Calculated minimum direct gap and ionisation energy of films with (0001) faces that contain oxygen

Listed below are 7 films with (0001) faces that contain oxygen with their minimum direct gap and ionisation energy, as obtained from PBE0@PBE calculations in GPAW. Lattice parameters and atomic positions come from an earlier relaxation with PBEsol.

| crystal | crystal structure | film | minimum direct gap (eV) | ionisation energy (eV) |
|---|---|---|---|---|
| CO2(0001) | P3_121 | 7.7 Å | 8.594 | 11.0 |
| Al2O3(0001) | R-3c | 8.7 Å | 7.284 | 8.4 |
| SiO2(0001) | P3_121 | 5.5 Å | 6.289 | 10.0 |
| Ga2O3(0001) | R-3c | 9.0 Å | 5.463 | 8.6 |
| Y2O3(0001) | R-3c | 7.5 Å | 5.298 | 5.8 |
| GaInO3(0001) | R-3 | 14.1 Å | 4.065 | 7.9 |
| In2O3(0001) | R-3c | 9.7 Å | 3.522 | 8.1 |

A larger minimum direct gap mostly goes with a higher ionisation energy in this set. The tendency does not hold in every case. Compare Y2O3(0001) and In2O3(0001): the former has the larger minimum direct gap (5.298 eV against 3.522 eV), but its ionisation energy is lower (5.8 eV against 8.1 eV). In2O3(0001) has the smallest minimum direct gap in the table, at 3.522 eV. The largest minimum direct gap, 8.594 eV, is found for CO2(0001).